# Crystals that contain zinc and their calculated longitudinal speed of sound and elastic constant C44

For 8 crystals that contain zinc, the longitudinal speed of sound and elastic constant C44 were obtained from LDA calculations in CP2K and are collected in the following table.

```
crystal             longitudinal speed of sound (km/s)  C44 (GPa)
Zn2GaPN4 (I-4)                                    7.82        152
Zn2CdTe3 (P3m1)                                   3.67         19
YZn (CsCl type)                                   4.41         47
Zn5TeSe2S2 (I-4m2)                                4.71         43
ZnAl2Te4 (P-42m)                                  3.82         31
ScZnInO4 (R3m)                                    6.61         54
HgZnTe2 (P6_3mc)                                  3.24         16
ZnCd2Se3 (P3m1)                                   3.88         17
```

A higher longitudinal speed of sound is generally accompanied by a higher elastic constant C44, although the trend is not strict. Contrary to this tendency, Zn5TeSe2S2 has a higher longitudinal speed of sound than YZn (4.71 km/s against 4.41 km/s), while its elastic constant C44 is lower (43 GPa against 47 GPa).